# Crystals of four elements, with minimum optical phonon frequency, mean nearest-neighbour distance and maximum zone-centre phonon frequency without LO shift

Each of the 7 crystals of four elements in this table has its minimum optical phonon frequency, mean nearest-neighbour distance and maximum zone-centre phonon frequency without LO shift given, calculated with PBE in SIESTA.

| crystal | structure | min. optical phonon at Γ (cm⁻¹) | mean nearest-neighbour distance (Å) | max. phonon at Γ, no LO shift (cm⁻¹) |
|---|---|---|---|---|
| CaSc2SnO6 | R-3 | 154 | 2.09 | 632.13 |
| Lu2AlGaO6 | R3 | 121 | 1.99 | 647.64 |
| LaZnSbSe | P4/nmm | 54 | 2.88 | 183.99 |
| Ca4Li2CdHg | R-3m | 50 | 3.26 | 266.77 |
| CuPdSnBi | Pmm2 | 35 | 2.73 | 211.72 |
| Ba2TaSbO6 | R-3 | -37 | 2.19 | 735.37 |
| Cs2NaBiF6 | Fm-3m | -41 | 2.49 | 451.74 |

The mean nearest-neighbour distance ranges from 1.99 Å for Lu2AlGaO6 up to 3.26 Å for Ca4Li2CdHg. Crystals with a larger mean nearest-neighbour distance mostly have a lower maximum zone-centre phonon frequency without LO shift. LaZnSbSe and Ca4Li2CdHg are one counterexample. The mean nearest-neighbour distance of Ca4Li2CdHg (3.26 Å) is larger than that of LaZnSbSe (2.88 Å), but the maximum zone-centre phonon frequency without LO shift of Ca4Li2CdHg (266.77 cm⁻¹) is higher than that of LaZnSbSe (183.99 cm⁻¹).

In the table, imaginary phonon frequencies are listed as negative numbers. So any row with a negative value describes a structure that is not stable in this form. A calculation of this kind does not settle whether each crystal can be made. Several may exist only on paper.